Crystals of space group Pm that contain oxygen compared by mean nearest-neighbour distance and density

We calculated the mean nearest-neighbour distance and density for 8 crystals of space group Pm that contain oxygen, using PET-MAD-S 1.6 in UPET, and collected the results in the table that follows. The mean atomic mass is just the formula worked out, not something the calculations produce.

```
crystal     mean atomic mass (u)  mean nearest-neighbour distance (Å)  density (g/cm³)
Ba2SrTi3O9                    43                               2.0578             5.69
TaNbBi2O10                    61                               1.9474             6.73
Mg3Zn5O8                      33                               1.9406             4.45
TaNbSb2O10                    48                               1.9263             5.85
TaNbO5                        51                               1.9169             6.08
Hf2WMoO10                     57                               1.8740             7.31
TaNbAs2O10                    42                               1.8173             5.57
TaNbP2O10                     35                               1.6525             4.80
```

There is a tendency here: where the density is higher, the mean atomic mass is usually higher too. Compare Hf2WMoO10 with TaNbBi2O10. The density is higher for Hf2WMoO10 (7.31 g/cm³ against 6.73 g/cm³), but the mean atomic mass of Hf2WMoO10 is lower (57 u against 61 u). The volume per atom explains it: 15.02 Å³ for TaNbBi2O10 against 12.92 Å³ for Hf2WMoO10. That outweighs the heavier atoms of TaNbBi2O10, so TaNbBi2O10 ends up less dense. The series TaNbP2O10 4.80 g/cm³, TaNbAs2O10 5.57 g/cm³, TaNbSb2O10 5.85 g/cm³, TaNbBi2O10 6.73 g/cm³ swaps a single element for the next one down its group, and the density goes up each time. Hf2WMoO10 comes out with the highest density in the table, 7.31 g/cm³, while Mg3Zn5O8 has the lowest, 4.45 g/cm³.